Computed values of band gaps across crystals of two elements

Calculations with LDA in ABINIT were carried out for 10 crystals of two elements. The table gives the resulting band gaps. The atomic positions and cell parameters were fixed at the result of a preceding relaxation with HSE06. The column for mean atomic mass is computed from the formula of each crystal and is independent of the method used.

| crystal | structure | mean atomic mass (u) | band gap (eV) |
|---|---|---|---|
| SiO2 | I-42d | 20.03 | 5.6 |
| SiS2 | I-42d | 30.74 | 3.1 |
| SiO2 | C222_1 | 20.03 | 5.5 |
| Bi2O3 | P-3m1 | 93.19 | 1.1 |
| PbTe | rock salt | 167.40 | 0.7 |
| Ta2O5 | C2/m | 63.13 | 3.2 |
| CaF2 | fluorite | 26.02 | 6.9 |
| AlN | wurtzite | 20.49 | 4.3 |
| Y2O3 | P-3m1 | 45.16 | 4.1 |
| SnS2 | Fd-3m | 60.94 | 1.1 |

Across the table, the band gap tends to decrease as the mean atomic mass increases, though not in every case. The tendency does not hold for CaF2 and SiO2 (C222_1): with 26.02 u the mean atomic mass of CaF2 is higher than the 20.03 u of SiO2 (C222_1), while the band gap of CaF2, 6.9 eV, is larger than that of SiO2 (C222_1), 5.5 eV. The band gap ranges from 0.7 eV for PbTe to 6.9 eV for CaF2.